# Computed shear modulus, transverse speed of sound and Poisson's ratio of crystals of three elements

The following table summarizes calculated shear modulus, transverse speed of sound and Poisson's ratio for 7 crystals of three elements. The calculations employed MACE-MPA-0 as implemented in MACE 0.3.16.

| crystal | structure | shear modulus (GPa) | transverse speed of sound (km/s) | Poisson's ratio |
|---|---|---|---|---|
| NaTa2O6 | Fd-3m | 55.7 | 3.24 | 0.2379 |
| AlGa2As3 | P3m1 | 34.0 | 2.72 | 0.2938 |
| ZrTaGe2 | P4/mmm | 61.9 | 2.60 | 0.3004 |
| Si3Ge9Sn4 | Cm | 27.1 | 2.34 | 0.3023 |
| Co2NiCu3 | P-3m1 | 65.3 | 2.71 | 0.3167 |
| HfPtSi | half-Heusler | 62.9 | 2.31 | 0.3492 |
| NiPdGe2 | P4mm | 25.2 | 1.70 | 0.3904 |

Of all entries, NaTa2O6 shows the highest transverse speed of sound, 3.24 km/s, whereas the transverse speed of sound of NiPdGe2, 1.70 km/s, is the lowest. The data indicate an inverse tendency: where the transverse speed of sound is higher, the Poisson's ratio is mostly lower. This tendency is not without exceptions. Although Co2NiCu3 has the higher transverse speed of sound (2.71 km/s against 2.60 km/s for ZrTaGe2), its Poisson's ratio of 0.3167 is higher than that of ZrTaGe2, 0.3004. The mean transverse speed of sound is 2.21 km/s for the 3 crystals that contain germanium and 2.75 km/s for all others.